# Gap between filled and empty levels and maximum atomic spin moment of point defects in crystals that contain scandium

The gap between filled and empty levels and maximum atomic spin moment of 12 point defects in crystals that contain scandium in this table come from r2SCAN+rVV10 calculations in the unnamed plane-wave code. The structures used here are r2SCAN relaxations.

| crystal | crystal structure | defect | gap between filled and empty levels (eV) | max. spin moment of an atom (μB) |
|---|---|---|---|---|
| YScTa2O8 | P2 | Hf-doped, cell of 48 atoms | 0.00 | 0.077 |
| LuScSi2O7 | C2 | Lu interstitial, cell of 34 atoms | 0.43 | 0.161 |
| Sc2S3 | Fddd | Ti-doped, cell of 40 atoms | 0.14 | 0.710 |
| Sc3GaO6 | R-3 | Pb-doped, cell of 40 atoms | 0.40 | 0.169 |
| ScInSi2O7 | C2 | Si vacancy, cell of 32 atoms | 0.68 | 0.999 |
| Sc2MnSe4 | spinel | Sc vacancy, cell of 27 atoms | 0.00 | 4.212 |
| ScAl2N3 | P6_3mc | N vacancy (next to 1 Al and 3 Sc), cell of 47 atoms | 0.26 | 0.079 |
| CuScO2 | P6_3/mmc | middle pair of P dopants, cell of 32 atoms | 0.00 | 0.275 |
| YScSiO5 | C2 | Y interstitial, cell of 33 atoms | 0.31 | 0.377 |
| Sc3AlGa2N6 | Cm | Sc vacancy (site 1 of 3), cell of 35 atoms | 0.19 | 0.631 |
| ScAlN2 | Pna2_1 | Al vacancy, cell of 31 atoms | 0.60 | 0.511 |
| YSc3AlN5 | Cm | N interstitial, cell of 51 atoms | 0.21 | 0.143 |

No clear trend links the gap between filled and empty levels to the maximum atomic spin moment in these crystals.